# Computed minimum optical phonon frequency and mean nearest-neighbour distance for crystals of space group P-42_1m

Take 17 crystals of space group P-42_1m. Their minimum optical phonon frequency and mean nearest-neighbour distance, as listed below, were obtained from SevenNet-0 calculations in SevenNet 0.13.0.

```
crystal     min. optical phonon at Γ (cm⁻¹)  mean nearest-neighbour distance (Å)
MgNb2O6                                -104                                 1.95
Y2Si3As4O3                               51                                 2.07
Sr2MgPb2O7                              -73                                 2.11
TiSiO4                                  158                                 1.82
VGaO4                                  -106                                 1.84
Y2Si3P4O3                                67                                 2.01
Sr2MgSn2O7                              -65                                 2.06
MgAs2O6                                 109                                 1.81
TiRuO4                                  102                                 1.95
HfGeO4                                  108                                 1.95
Ta2PdO6                                  26                                 1.95
MgSb2O6                                  98                                 1.96
Li2AgF6                                  21                                 1.96
TiVO4                                  -113                                 1.89
MgTa2O6                                  67                                 1.94
PtIrO4                                  100                                 1.99
VAlO4                                  -119                                 1.83
```

Does the minimum optical phonon frequency follow the mean nearest-neighbour distance? In this table, not in any clear way. Now split the table. 3 crystals contain vanadium. Their mean minimum optical phonon frequency is -113 cm⁻¹. The others average 48 cm⁻¹. Compare Y2Si3As4O3 and Sr2MgSn2O7. Their mean nearest-neighbour distance is nearly the same, 2.07 Å and 2.06 Å. Their minimum optical phonon frequency is clearly different, 51 cm⁻¹ and -65 cm⁻¹. Here is how to read a minus sign in this table. It marks an imaginary phonon frequency. An imaginary frequency means the structure is not stable in this form.